# Table of longitudinal speed of sound, lattice parameter c, Poisson's ratio and Debye temperature for crystals of space group C222 that contain gold

Using MACE and MACE-MPA-0, we calculated the longitudinal speed of sound, lattice parameter c, Poisson's ratio and Debye temperature of 8 crystals of space group C222 that contain gold, and the table that follows lists them for each crystal.

```
crystal     longitudinal speed of sound (km/s)   c (Å)  Poisson's ratio  elastic Debye temperature (K)
CoAuSn8                                    3.1  6.4122             0.36                            169
In8NiAu                                    2.6  6.4189             0.40                            124
NiAuSn8                                    3.0  6.4399             0.38                            149
In8AuPd                                    2.5  6.4713             0.42                            106
AuPdSn8                                    2.8  6.4875             0.41                            126
In8AgAu                                    2.4  6.5151             0.44                             89
In4AuPdSb4                                 2.8  6.5564             0.40                            128
AuPdBi8                                    2.4  6.7954             0.42                             97
```

The lattice parameter c is largest for AuPdBi8, at 6.7954 Å, and smallest for CoAuSn8, at 6.4122 Å. On the whole, the Poisson's ratio rises along with the lattice parameter c: where the lattice parameter c is larger, the Poisson's ratio is usually higher too. You can see an exception in In4AuPdSb4 and In8AuPd: In4AuPdSb4 has the larger lattice parameter c of the two, 6.5564 Å compared with 6.4713 Å, and still its Poisson's ratio (0.40) is lower than that of In8AuPd (0.42). If we split the table into the 4 crystals that contain palladium and the remaining ones, the mean lattice parameter c is 6.5777 Å for the first group and 6.4465 Å for the second.